For 7 crystals that contain zirconium, we calculated the density of states near the Fermi level and mean nearest-neighbour distance with optB86b-vdW, using VASP. The results are collected in the table below. The column for the mean atomic mass is derived from the formula rather than from the calculations.

```
crystal    structure  DOS within 0.2 eV of the Fermi level (states/eV per atom)  mean atomic mass (u)  mean nearest-neighbour distance (Å)
ZrHfTi2N4       Pmm2                                                       0.29                  52.7                               2.1795
ZrHfN2         P-6m2                                                       0.27                  74.4                               2.2694
Zr2FePd3        R-3m                                                       1.13                  92.9                               2.6944
ZrHfSi2       P2_1/m                                                       0.24                  81.5                               2.5941
ZrN        NiAs type                                                       0.27                  52.6                               2.2903
ZrC         P6_3/mmc                                                       0.10                  51.6                               2.2373
ZrNbO4         P-4m2                                                       0.65                  41.4                               2.0629
```

The mean nearest-neighbour distance ranges from 2.0629 Å for ZrNbO4 to 2.6944 Å for Zr2FePd3. Crystals with a higher mean atomic mass tend to have a larger mean nearest-neighbour distance as well, although the trend is not strict. Compared with ZrN, ZrHfTi2N4 has a higher mean atomic mass (52.7 u versus 52.6 u) but a mean nearest-neighbour distance that is smaller (2.1795 Å versus 2.2903 Å), contrary to the general tendency.